In the table, 13 hydrogen interstitials are listed together with their maximum shift of a host atom and defect formation energy, obtained from PET-OMat-S calculations performed in UPET.

```
crystal   crystal structure                                                                   defect  max. shift of a host atom (Å)  defect formation energy (eV)
ZrHf4N5                C2/m                                         H interstitial, cell of 31 atoms                          0.117                         1.238
Ta                      bcc                                         H interstitial, cell of 33 atoms                          0.069                        -0.288
AlAg                   P3m1                                         H interstitial, cell of 33 atoms                          0.043                         0.580
MnB2                 P6/mmm                                         H interstitial, cell of 25 atoms                          0.083                         2.285
Ni                     R-3m                                         H interstitial, cell of 28 atoms                          0.034                         0.038
Si3Ge3N8               Imm2                                         H interstitial, cell of 29 atoms                          0.269                         1.521
AlGaInN3               P3m1                                         H interstitial, cell of 25 atoms                          0.148                         1.311
MoB4                   Immm                                         H interstitial, cell of 41 atoms                          0.081                         1.304
MnFe3                P4/mmm  H interstitial, +1% biaxial strain in the (001) plane, cell of 33 atoms                          0.049                         0.115
VNi3                 I4/mmm                                         H interstitial, cell of 37 atoms                          0.063                         0.128
SiGe5N8                  Pm                                         H interstitial, cell of 29 atoms                          0.261                         0.637
Rh                      fcc                                         H interstitial, cell of 28 atoms                          0.039                         0.181
AlPt                  P2_13                                         H interstitial, cell of 33 atoms                          0.072                         1.010
```

The defect formation energies range from -0.288 eV for the H interstitial in Ta to 2.285 eV for the H interstitial in MnB2. A broad positive relation between defect formation energy and maximum shift of a host atom is observed: a higher defect formation energy mostly goes with a larger maximum shift of a host atom. This does not hold for the H interstitial in Rh compared with the H interstitial in Ta. With a higher defect formation energy, 0.181 eV versus -0.288 eV, the H interstitial in Rh nonetheless has a smaller maximum shift of a host atom, 0.039 Å versus 0.069 Å.